**Films with (110) faces: minimum direct gap and electron affinity**

Listed here are 10 films with (110) faces with their minimum direct gap and electron affinity, calculated with PBE0@PBE in GPAW. We took the structures from earlier relaxations with PBEsol.

| crystal | crystal structure | film | minimum direct gap (eV) | electron affinity (eV) |
|---|---|---|---|---|
| PtSnS4(110) | Imma | 5.1 Å | 1.7 | 5.008 |
| Na2BrCl(110) | P4/mmm | 14.4 Å | 6.6 | 1.259 |
| Si3Ge2(110) | C2/m | 7.7 Å, H-capped | 2.9 | 2.754 |
| InAs(110) | – | 11 Å, As at the surface | 1.8 | 3.781 |
| CdSe(110) | zinc blende | 12.9 Å | 2.6 | 3.965 |
| AlN(110) | – | 9 Å, Al at the surface | 3.0 | 2.873 |
| HfSiO4(110) | I4_1/amd | 11.6 Å | 7.2 | 2.426 |
| Si2N2O(110) | Cmc2_1 | 14.1 Å | 6.2 | 2.084 |
| BN(110) | zinc blende | 12.7 Å | 5.3 | 3.275 |
| SrF2(110) | fluorite | 10.2 Å | 8.2 | 0.487 |

At 5.008 eV, the electron affinity of PtSnS4(110) is the largest in the set. The electron affinity of SrF2(110) is the smallest, at 0.487 eV. Crystals with a larger minimum direct gap mostly have a smaller electron affinity. Compare BN(110) and Si3Ge2(110). The minimum direct gap is 5.3 eV for BN(110) and 2.9 eV for Si3Ge2(110). The electron affinity of BN(110), 3.275 eV, is nevertheless larger than that of Si3Ge2(110), 2.754 eV.